Crystals that contain boron, calculated volume per atom, minimum optical phonon frequency and formation energy

For 10 crystals that contain boron, SevenNet calculations at the SevenNet-0 level give the volume per atom, minimum optical phonon frequency and formation energy shown below.

\begin{tabular}{lrrrr}
\hline
crystal & structure & volume per atom (Å³) & min. optical phonon at Γ (cm⁻¹) & formation energy (eV/atom) \\
\hline
B2PN & I-42d & 8.4 & 326.5 & -0.312 \\
LiGeBO4 & I-4 & 10.4 & 217.2 & -2.136 \\
B2SbAs & P3m1 & 16.2 & 104.4 & 0.177 \\
MnFe2Ni3B6 & Amm2 & 8.1 & 104.0 & -0.314 \\
Mn4AlGaB4 & C2/m & 9.3 & 97.3 & -0.450 \\
AlB4As4N & R3m & 13.4 & 66.2 & -0.230 \\
In2BAs2P & I-4m2 & 22.1 & 43.8 & 0.033 \\
OsRe2B2 & P4/mbm & 11.2 & -55.0 & -0.046 \\
CoNiB & Fmmm & 8.7 & -194.9 & -0.294 \\
In3BN4 & Pm & 13.4 & -441.5 & 0.059 \\
\hline
\end{tabular}

The highest formation energy belongs to B2SbAs (0.177 eV/atom), the lowest to LiGeBO4 (−2.136 eV/atom). By and large, the crystals with the larger volume per atom are also those with the higher formation energy. LiGeBO4 and B2PN break the pattern. The volume per atom of LiGeBO4 is larger (10.4 Å³ against 8.4 Å³), but its formation energy is lower (−2.136 eV/atom against −0.312 eV/atom). Negative frequencies in the table denote imaginary modes, so the structure is not stable in this form.